What follows are the calculated outward shift of the neighbours and maximum shift of a host atom of 9 germanium vacancies. The method was GFN1-xTB, and the program was tblite.

| crystal | crystal structure | defect | mean outward shift of neighbours (Å) | max. shift of a host atom (Å) |
|---|---|---|---|---|
| Ge7Sn | P3m1 | Ge vacancy (site 4 of 7), cell of 31 atoms | -0.1 | 0.090 |
| Ge5Sn | P3m1 | Ge vacancy (site 5 of 5), cell of 23 atoms | -0.4 | 0.593 |
| Si2GeSn | Pmm2 | Ge vacancy, −2.4% biaxial strain in the (001) plane, cell of 31 atoms | -0.4 | 0.524 |
| Ge3Sn | R3m | Ge vacancy (next to 3 Ge and 1 Sn), cell of 27 atoms | -0.5 | 2.161 |
| Si6GeSn | Pm | Ge vacancy, cell of 31 atoms | -0.5 | 1.304 |
| Si3Ge7 | R3m | Ge vacancy (site 7 of 7), cell of 29 atoms | -0.1 | 0.171 |
| Si5Ge8Sn3 | Cm | Ge vacancy (site 5 of 8), cell of 31 atoms | -0.5 | 1.995 |
| Si3Ge5Sn2 | R3m | Ge vacancy (site 5 of 5), cell of 29 atoms | -0.5 | 2.072 |
| SiGe2Sn3 | P3m1 | Ge vacancy (next to 1 Ge and 3 Sn), cell of 23 atoms | -0.6 | 0.666 |

At the top of the maximum shift of a host atom scale sits the Ge vacancy in Ge3Sn, with 2.161 Å. At the bottom sits the Ge vacancy in Ge7Sn, with 0.090 Å. There is a clear tendency here. The maximum shift of a host atom is usually smaller when the outward shift of the neighbours is larger. Compare the Ge vacancy in Ge3Sn with the Ge vacancy in SiGe2Sn3. The outward shift of the neighbours is -0.5 Å for the Ge vacancy in Ge3Sn and -0.6 Å for the Ge vacancy in SiGe2Sn3. The maximum shift of a host atom is 2.161 Å for the Ge vacancy in Ge3Sn and 0.666 Å for the Ge vacancy in SiGe2Sn3. So the Ge vacancy in Ge3Sn has the larger outward shift of the neighbours but the larger maximum shift of a host atom.